Calculations were carried out with Elk at the WC level for 12 crystals that contain sodium. The band gaps obtained are listed below. The calculations were based on structures relaxed in advance with PBEsol. The column for the mean atomic mass is given by the formula and does not depend on the calculations.

\begin{tabular}{lrrr}
\hline
crystal & structure & mean atomic mass (u) & band gap (eV) \\
\hline
Na2ClF & P4/mmm & 25.11 & 5.257 \\
NaCl & rock salt & 29.22 & 5.062 \\
Na4Cl3F & Pm-3m & 27.16 & 5.059 \\
NaBr & rock salt & 51.45 & 4.071 \\
NaH & rock salt & 12.00 & 3.647 \\
NaTlCl2 & P4/mmm & 74.57 & 2.727 \\
NaYSe2 & R-3m & 67.46 & 1.722 \\
NaInCl4 & R-3m & 46.60 & 1.718 \\
NaInSe2 & R-3m & 73.94 & 1.010 \\
Na2Li2TeO & R-3m & 33.91 & 0.601 \\
NaSrHg2 & Heusler & 127.95 & 0.000 \\
Na2MgPb & P6\_3/mmc & 69.37 & 0.000 \\
\hline
\end{tabular}

The mean atomic mass and the band gap are found to change in opposite directions in most cases. Not every pair fits. For NaTlCl2 the mean atomic mass is 74.57 u and the band gap is 2.727 eV. For Na2Li2TeO they are 33.91 u and 0.601 eV. The band gap of NaTlCl2 is larger, although its mean atomic mass is higher. The mean band gap is 3.965 eV for the 5 crystals that contain chlorine and 1.579 eV for those that do not. Band gaps obtained with WC usually fall below the measured values.